## Computed volume per atom and formation energy for crystals of space group P3m1

In the following table, 8 crystals of space group P3m1 are compared by their volume per atom and formation energy, as calculated with PBEsol in VASP. As a quantity determined by the formula, the mean atomic mass is not among the calculated results.

| crystal | volume per atom (Å³) | mean atomic mass (u) | formation energy (eV/atom) |
|---|---|---|---|
| Cu2AgSn2 | 18.176 | 94.48 | 0.035 |
| Zn3Hg3Te5O | 28.431 | 120.99 | -0.178 |
| ZrW2MoN4 | 10.371 | 76.36 | -0.737 |
| MgS | 22.532 | 28.18 | -1.414 |
| TaNbCr2C2 | 11.646 | 66.98 | -0.298 |
| Co7Pd2Sn3 | 13.384 | 81.79 | 0.005 |
| Al2Ga6SbAs7 | 23.500 | 69.91 | -0.290 |
| LiSbSe2 | 28.071 | 71.66 | -0.529 |

In most cases, a crystal with a higher mean atomic mass than another also has the higher formation energy of the two. The tendency does not hold for ZrW2MoN4 and TaNbCr2C2: ZrW2MoN4 has the higher mean atomic mass of the two, 76.36 u against 66.98 u, but its formation energy, -0.737 eV/atom, is lower than that of TaNbCr2C2, -0.298 eV/atom. Values of the formation energy extend from 0.035 eV/atom in the case of Cu2AgSn2 to -1.414 eV/atom in the case of MgS.